## Exercise on crystals of space group P-6m2 that contain selenium: formation energy and lattice parameter a

Using the unnamed code at the rVV10 level, we computed the formation energy and lattice parameter a of 14 crystals of space group P-6m2 that contain selenium. The table collects these results.

```
crystal    formation energy (eV/atom)   a (Å)
HgPbSe2                       −0.0979  4.3693
CdPbSe2                       −0.3007  4.3592
HgGeSe2                        0.0301  4.2273
MgGeSe2                       −0.5231  4.1943
ZnPbSe2                       −0.3745  4.0972
ZnSnSe2                       −0.3802  4.0456
WSn3Se4S4                     −0.1790  3.6189
PtMoSe4                       −0.2146  3.4547
NbWMo2Se8                     −0.6027  3.3923
V3MoSe8                       −0.6307  3.3714
WMoSe4                        −0.5269  3.3540
WSeS                          −0.6673  3.2794
W3SnSe4S4                     −0.4846  3.2643
VFeSe2S2                      −0.5783  3.2628
```

No crystal in the table exceeds HgPbSe2 in lattice parameter a (4.3693 Å), and none falls below VFeSe2S2 (3.2628 Å). Crystals with a larger lattice parameter a mostly have a higher formation energy as well, although this is a tendency rather than a strict rule.

MgGeSe2 and PtMoSe4 go against this. The lattice parameter a is larger for MgGeSe2 (4.1943 Å) than for PtMoSe4 (3.4547 Å), whereas the formation energy of MgGeSe2, −0.5231 eV/atom, is lower than that of PtMoSe4, −0.2146 eV/atom. Compare also NbWMo2Se8 with W3SnSe4S4. With 3.3923 Å against 3.2643 Å, NbWMo2Se8 has the larger lattice parameter a, while its formation energy is lower: −0.6027 eV/atom for NbWMo2Se8 and −0.4846 eV/atom for W3SnSe4S4. Although HgGeSe2 and MgGeSe2 agree closely in lattice parameter a (4.2273 Å and 4.1943 Å), the formation energy of HgGeSe2 is 0.0301 eV/atom and that of MgGeSe2 is −0.5231 eV/atom.